Here we summarize PBE+U calculations in VASP 6.6.1 of the lattice parameter c and formation energy for 6 crystals of space group P6_3/mcm that contain silicon.

\begin{tabular}{lrr}
\hline
crystal & c (Å) & formation energy (eV/atom) \\
\hline
GdSiNO2 & 9.44 & -1.80 \\
Gd2Er3Si3C & 6.42 & -0.59 \\
Eu2Tb3Si3B & 6.43 & -0.34 \\
Eu2Lu3Si3 & 6.44 & -0.44 \\
Gd2Lu3Si3 & 6.36 & -0.64 \\
Gd5Si3C & 6.48 & -0.53 \\
\hline
\end{tabular}

Sorting the crystals by formation energy does not put them in any recognizable order of lattice parameter c.